## Maximum gap near the Fermi level and change in volume per atom in a set of point defects in crystals that contain nitrogen

Listed here are 8 point defects in crystals that contain nitrogen together with their maximum gap near the Fermi level and change in volume per atom, each value having been calculated at the r2SCAN level in GPAW.

\begin{tabular}{lrrrr}
\hline
crystal & crystal structure & defect & max. gap near the Fermi level (eV) & change in volume (\%) \\
\hline
H4NF & P6\_3mc & 12.5\% O & 6.297 & 1.14 \\
Si3Ge3N8 & R3 & O-doped, cell of 28 atoms & 3.248 & 1.74 \\
InAlN2 & Cm & 16.7\% Si & 1.375 & -0.23 \\
In2B3N5 & Imm2 & 20\% C & 1.209 & 1.64 \\
Sc3In2N5 & C2/m & 20\% C & 1.103 & 2.42 \\
Sc3InN4 & I4/mmm & 25\% C & 0.377 & 2.69 \\
B2PN & P-4m2 & 6.25\% Si & 0.220 & 3.27 \\
ScAlInN3 & P3m1 & 16.7\% O & 0.203 & 3.97 \\
\hline
\end{tabular}

- A larger change in volume per atom is usually accompanied by a smaller maximum gap near the Fermi level in this table.
- Not every pair follows the trend. H4NF with 12.5% O, whose change in volume per atom is larger than that of InAlN2 with 16.7% Si (1.14 % versus -0.23 %), has a maximum gap near the Fermi level of 6.297 eV, which is larger than the 1.375 eV found for InAlN2 with 16.7% Si.
- Splitting the table into the 3 crystals that contain scandium and the remainder gives mean changes in volume per atom of 3.03 % and 1.51 %, respectively.
- The extremes of the change in volume per atom in this set are ScAlInN3 with 16.7% O, at 3.97 %, and InAlN2 with 16.7% Si, at -0.23 %, the former being the largest and the latter the smallest.